**Crystals of two elements: elastic constant C44, shear modulus and elastic constant C33**

Below are the elastic constant C44, shear modulus and elastic constant C33 of 10 crystals of two elements. All values were calculated with PW91 using VASP.

| crystal | structure | C44 (GPa) | shear modulus (GPa) | C33 (GPa) |
|---|---|---|---|---|
| NaBi | P4/mmm | 11 | 15.21 | 47.69 |
| Bi5Sb3 | R3m | 14 | 16.51 | 34.44 |
| GeTe | R3m | 25 | 23.76 | 37.07 |
| GeSe | R3m | 28 | 24.90 | 37.13 |
| ScTe | NiAs type | 59 | 32.97 | 101.55 |
| Nb3W | P4/mmm | 28 | 38.81 | 289.17 |
| GaAs | wurtzite | 32 | 40.04 | 139.45 |
| ScSe | NiAs type | 71 | 48.85 | 145.52 |
| InN | wurtzite | 46 | 52.59 | 206.60 |
| CrSi2 | P6_222 | 151 | 152.80 | 401.49 |

Where the elastic constant C44 is higher, the shear modulus tends to be higher too. Not every pair follows this. For ScTe, the elastic constant C44 is higher than for GaAs (59 GPa against 32 GPa), but the shear modulus is lower (32.97 GPa against 40.04 GPa).